### Interlayer binding energy and band gap of sheets that contain tellurium

Below are the interlayer binding energy and band gap of 6 sheets that contain tellurium. None of these numbers are measured. They come from rVV10 calculations done in VASP.

| crystal | form | binding energy of the two layers (J/m²) | band gap (eV) |
|---|---|---|---|
| SnBiSbTe4 | turned 180°, Te over Te | 0.2416 | 0.572 |
| WTeSe | turned 180°, Se over Te | 0.3226 | 0.746 |
| SnSb2Te4 | parallel, Te over Sb | 0.3842 | 0.421 |
| As2Te2S | parallel, Te over As | 0.4050 | 0.696 |
| GaGeSbTe4 | turned 180°, Te over Ga | 0.4431 | 0.000 |
| GePbTeSe2 | turned 180°, Se over Te | 0.4751 | 0.000 |

If you compare interlayer binding energies and band gaps, the crystals with the higher interlayer binding energies mostly have the smaller band gaps. The trend does not hold everywhere. WTeSe has a higher interlayer binding energy than SnBiSbTe4 (0.3226 J/m² vs. 0.2416 J/m²), and still its band gap (0.746 eV) is larger than that of SnBiSbTe4 (0.572 eV).